**Crystals of space group R-3c: lattice parameter a and band gap**

For 6 crystals of space group R-3c we ran LDA calculations in CP2K 2026.2. The table shows the resulting lattice parameter a and band gap. The mean atomic mass in the table is not a calculated result. It follows directly from the formula.

| crystal | mean atomic mass (u) | a (Å) | band gap (eV) |
|---|---|---|---|
| ZrCdS3 | 59.96 | 6.585 | 0.78 |
| LaGaO3 | 51.33 | 5.503 | 3.68 |
| CdGeO3 | 46.61 | 5.231 | 1.23 |
| Fe2S3 | 41.57 | 5.712 | 0.00 |
| Mn2S3 | 41.21 | 5.596 | 0.00 |
| CaCO3 | 20.02 | 4.968 | 5.04 |

ZrCdS3 comes out on top in lattice parameter a, at 6.585 Å, while CaCO3 sits at the bottom with 4.968 Å. Crystals with a larger lattice parameter a tend to have a smaller band gap, though not in every case.

An example that breaks the pattern: ZrCdS3 (lattice parameter a 6.585 Å, band gap 0.78 eV) and Mn2S3 (lattice parameter a 5.596 Å, band gap 0.00 eV). Although the lattice parameter a of ZrCdS3 is larger, its band gap is larger. The 3 crystals that contain sulfur have a mean lattice parameter a of 5.964 Å. For the others the mean is 5.234 Å.